Calculated density of states near the Fermi level, mean nearest-neighbour distance, work function and surface energy of films with (100) faces that contain silicon

Each of the 12 films with (100) faces that contain silicon below was calculated with PBEsol in the unnamed code, and the table gives the resulting density of states near the Fermi level, mean nearest-neighbour distance, work function and surface energy.

```
crystal         crystal structure    film  DOS within 0.2 eV of the Fermi level (states/eV per atom)  mean nearest-neighbour distance (Å)  work function (eV)  surface energy (J/m²)
Zr3Si(100)                 P4_2/n  10.9 Å                                                      1.138                               2.7226                 3.6                   2.06
Ru2Si(100)                   Pnma  10.5 Å                                                      0.856                               2.4375                 4.5                   2.86
ThFe2SiC(100)                Cmcm   3.9 Å                                                      0.844                               2.0150                 4.1                   2.34
Hf2Si(100)                 I4/mcm   6.5 Å                                                      0.835                               2.6675                 3.0                   2.82
TiNiSi(100)                  Pnma   6.1 Å                                                      0.756                               2.3314                 4.7                   2.90
Ti2Si3Ge(100)                  C2   6.3 Å                                                      0.647                               2.5365                 4.3                   1.99
HfNiSi2(100)               Pmn2_1   5.7 Å                                                      0.602                               2.4249                 4.3                   1.66
Co5Si3Ge2(100)               C2/m   6.0 Å                                                      0.590                               2.3009                 4.8                   0.82
LaSi2(100)               I4_1/amd  10.7 Å                                                      0.530                               2.5798                 3.5                   1.18
NiPtSi(100)                 I-4m2   3.9 Å                                                      0.524                               2.3467                 5.2                   1.82
CoNiSiGe(100)                P2_1  13.5 Å                                                      0.431                               2.2895                 4.8                   1.40
Pt2SiGe(100)               Pmn2_1   7.3 Å                                                      0.410                               2.4010                 4.9                   1.53
```

Crystals with a higher density of states near the Fermi level mostly have a higher surface energy as well, though not in every case. Compare Zr3Si(100) and TiNiSi(100): the density of states near the Fermi level is 1.138 states/eV per atom for Zr3Si(100) and 0.756 states/eV per atom for TiNiSi(100), while the surface energy is 2.06 J/m² and 2.90 J/m². So here the higher density of states near the Fermi level goes with the lower surface energy. Taking only the 4 crystals that contain germanium, the mean density of states near the Fermi level comes to 0.519 states/eV per atom, against 0.761 states/eV per atom for the remaining ones. The density of states near the Fermi level ranges from 0.410 states/eV per atom for Pt2SiGe(100) up to 1.138 states/eV per atom for Zr3Si(100).